The table below gives the effective hole mass, effective electron mass and minimum optical phonon frequency for 6 crystals of space group P4_2/mnm. All numbers come from PBEsol calculations run in VASP.

```
crystal,hole mass (mₑ),electron mass (mₑ),min. optical phonon at Γ (cm⁻¹)
MgP2O6,1.625,0.47,125
MgSb2O6,1.452,0.26,109
SnO2,1.384,0.18,103
MgAs2O6,1.518,0.27,94
ZnO,0.374,0.15,38
MgNb2O6,1.991,1.29,-90
```

Of all crystals in the table, MgNb2O6 has the largest effective electron mass, at 1.29 mₑ. ZnO has the smallest effective electron mass, at 0.15 mₑ. The effective hole mass and the effective electron mass put the crystals in an identical order. Every crystal keeps its place. The series MgP2O6 0.47 mₑ, MgAs2O6 0.27 mₑ, MgSb2O6 0.26 mₑ follows one group of the periodic table downward. The effective electron mass becomes smaller at every step.

A negative entry in this table should be read as an imaginary frequency. If a structure has an imaginary frequency, it is not stable in this form.